**Distance to the site's neighbours and change in volume per atom of point defects in crystals that contain titanium**

The table below lists distance to the site's neighbours and change in volume per atom for 20 point defects in crystals that contain titanium. All values were calculated with MACE-MPA-0 in MACE 0.3.16.

```
crystal     crystal structure                      defect  mean distance to neighbours (Å)  change in volume (%)
Ti                        hcp                    3.12% Sr                           3.0493                  2.16
TiTaW2                   Pmmm  Sc-doped, cell of 32 atoms                           2.8161                  0.38
TiAl4Cu                 I-4m2  Pd-doped, cell of 24 atoms                           2.7899                  0.67
ZrHf2TiSi8               C222                    12.5% Al                           2.7688                  1.08
TiPt3              Cu3Au type  Mn-doped, cell of 32 atoms                           2.7616                 -0.27
Sr2TiNbO6                I4/m                     12.5% Y                           2.7538                 -0.89
TiAlRu2                P4/mmm                    12.5% Ag                           2.7310                  1.87
TiSi                     Pnma                      25% Sc                           2.7107                  5.46
Ti2CdNiO6                  R3  Bi-doped, cell of 40 atoms                           2.3498                  1.22
Hf2Ti3C2N3             I4/mmm                       25% P                           2.3258                  4.84
MgTi2O5                  Cmcm  Ag-doped, cell of 48 atoms                           2.3090                  1.61
Zr4HfTiN6                  Cm   C-doped, cell of 36 atoms                           2.2871                  0.37
HfTi3C2N2                Pmmm                     12.5% O                           2.2747                  0.17
TiTa2NbC4                Cmmm                     6.25% B                           2.2524                  0.61
HfTiN2                   Cmmm   W-doped, cell of 24 atoms                           2.2309                  0.08
Ti3WC4                   R-3m                     6.25% B                           2.2157                  0.73
Ti3AlC2              P6_3/mmc  Zr-doped, cell of 48 atoms                           2.2082                  1.08
TiSiC2                 P6_3mc                    12.5% Sb                           2.1159                  3.22
Ti2N2O                     Cc                     8.33% C                           2.0518                  0.58
HfTi2NbO8                Cmm2   N-doped, cell of 24 atoms                           1.9742                  0.13
```

- Knowing the distance to the site's neighbours of a crystal here tells you little about its change in volume per atom.
- The distance to the site's neighbours ranges from 1.9742 Å for N-doped HfTi2NbO8 to 3.0493 Å for Ti with 3.12% Sr.
- With 2.7538 Å and 2.7310 Å, Sr2TiNbO6 with 12.5% Y and TiAlRu2 with 12.5% Ag are close in distance to the site's neighbours. In change in volume per atom they are not, at -0.89 % against 1.87 %.